Calculation setup: RPBE, code SIESTA 5.4.2. The table gives volume per atom and minimum optical phonon frequency for 8 crystals that contain silicon.

| crystal | structure | volume per atom (Å³) | min. optical phonon at Γ (cm⁻¹) |
|---|---|---|---|
| SiO2 | I4_1/amd | 9.00 | 331 |
| SnSiO4 | Cmmm | 10.58 | 117 |
| SiC | P6_3mc | 10.69 | 194 |
| HfNiSi | half-Heusler | 16.50 | 231 |
| ZrSiS | P4/nmm | 17.47 | 127 |
| SiO2 | P6_3/mmc | 17.77 | -114 |
| Si3Sn | P-3m1 | 24.61 | 48 |
| Si3Sn | R3m | 24.70 | 83 |

The minimum optical phonon frequency of SiO2 (I4_1/amd) is the highest in the set (331 cm⁻¹), and that of SiO2 (P6_3/mmc) is the lowest (-114 cm⁻¹). Sorting by volume per atom roughly reverses the order by minimum optical phonon frequency, with a larger volume per atom usually meaning a lower minimum optical phonon frequency. Compare HfNiSi with SnSiO4: volume per atom 16.50 Å³ against 10.58 Å³, so HfNiSi has the larger volume per atom. Its minimum optical phonon frequency, 231 cm⁻¹, is still higher than the 117 cm⁻¹ of SnSiO4. A further exception is Si3Sn (R3m) against SiO2 (P6_3/mmc). Si3Sn (R3m) has 24.70 Å³ for volume per atom and SiO2 (P6_3/mmc) has 17.77 Å³, so Si3Sn (R3m) has the larger volume per atom, while the minimum optical phonon frequency of Si3Sn (R3m) (83 cm⁻¹) is higher than that of SiO2 (P6_3/mmc) (-114 cm⁻¹). With volume per atom at 17.47 Å³ and 17.77 Å³, ZrSiS and SiO2 (P6_3/mmc) are almost equal there, yet their minimum optical phonon frequency differs: 127 cm⁻¹ against -114 cm⁻¹. In this table an imaginary frequency is listed as a negative number. Any such entry shows that the structure, as given, is not stable.